Worked example: volume per atom, Debye temperature, Young's modulus and longitudinal speed of sound of crystals of space group Pm-3m

We look at 15 crystals of space group Pm-3m. The table gives their volume per atom, Debye temperature, Young's modulus and longitudinal speed of sound. The values were calculated in UPET with PET-MAD-S 1.6.

```
crystal   volume per atom (Å³)  elastic Debye temperature (K)  Young's modulus (GPa)  longitudinal speed of sound (km/s)
Na4H3F                  12.995                          512.9                  57.04                               5.757
Ca3SbCl3                30.014                          309.6                  57.20                               4.859
Li4Br3Cl                19.536                          299.9                  47.49                               4.136
CsK3F4                  21.391                          278.7                  43.96                               4.191
La4SbP3                 29.333                          298.8                 103.26                               4.609
MgHf3N4                 11.289                          575.5                 422.09                               6.483
La3TlC                  28.186                          256.5                 102.62                               3.982
Sc3ZrN4                 11.476                          848.4                 409.16                               9.316
In4Se3S                 24.576                          219.4                  59.36                               3.698
Sc3InN4                 11.657                          746.1                 347.41                               8.453
La3AlP                  34.098                          244.0                  66.70                               4.212
SnPb3F8                 17.092                          235.3                  64.17                               3.840
Mg3GaC                  16.684                          455.4                  96.78                               6.313
La3ScC                  29.355                          205.7                  50.21                               3.462
Zr3TaC4                 12.537                          615.4                 380.15                               7.170
```

Of all the crystals, La3AlP has the largest volume per atom. It is 34.098 Å³. At the other end stands MgHf3N4, with 11.289 Å³. Sort the crystals by Debye temperature. The volume per atom then mostly falls. So a higher Debye temperature tends to mean a smaller volume per atom. Not every pair follows the trend. Take Ca3SbCl3 and SnPb3F8, with a Debye temperature of 309.6 K and 235.3 K. The volume per atom values are 30.014 Å³ and 17.092 Å³. So the volume per atom of Ca3SbCl3 is larger, against the trend.